**Films with (100) faces compared by electron affinity and ionisation energy**

For 14 films with (100) faces we calculated the electron affinity and ionisation energy with PBE+D3, running SIESTA, and the results are summarised below. Relaxation of the structures had been done with PBEsol ahead of these runs.

| crystal | crystal structure | film | electron affinity (eV) | ionisation energy (eV) |
|---|---|---|---|---|
| SnSiO4(100) | P-42_1m | 8.9 Å | 5.619 | 7.46 |
| Ga2O3(100) | C2/m | 11.9 Å | 4.793 | 6.99 |
| GaAlN2(100) | Pmn2_1 | 9.4 Å | 3.250 | 5.78 |
| CsPbBr3(100) | I4/mcm | 4.1 Å | 3.828 | 5.67 |
| CdO(100) | P4_2/mnm | 12.2 Å | 5.229 | 5.58 |
| MgHg4S5(100) | I-4m2 | 4.1 Å | 3.663 | 5.44 |
| Zn5Te4Se(100) | Imm2 | 4.2 Å | 2.498 | 5.36 |
| Al2In3As5(100) | Imm2 | 8.4 Å | 3.807 | 5.06 |
| Hg5Te4S(100) | Imm2 | 6.8 Å | 3.813 | 5.00 |
| In5Sb2P3(100) | I-4m2 | 6.5 Å | 4.417 | 4.50 |
| SiGeSn(100) | Imm2 | 8.3 Å, H-capped | 3.587 | 4.42 |
| Mg2SiSnN4(100) | I-4 | 4.7 Å | 3.382 | 4.28 |
| Sr2Ca2Bi2O(100) | Imm2 | 4.8 Å | 0.879 | 1.97 |
| BaSrBi(100) | Imm2 | 5.1 Å | 0.347 | 0.60 |

Crystals with a larger electron affinity tend to have a higher ionisation energy as well. One exception is In5Sb2P3(100), whose electron affinity of 4.417 eV is larger than the 3.250 eV of GaAlN2(100), whilst its ionisation energy, 4.50 eV, is lower than 5.78 eV. Of these crystals, SnSiO4(100) has the largest electron affinity, at 5.619 eV, whilst BaSrBi(100) has the smallest electron affinity, at 0.347 eV.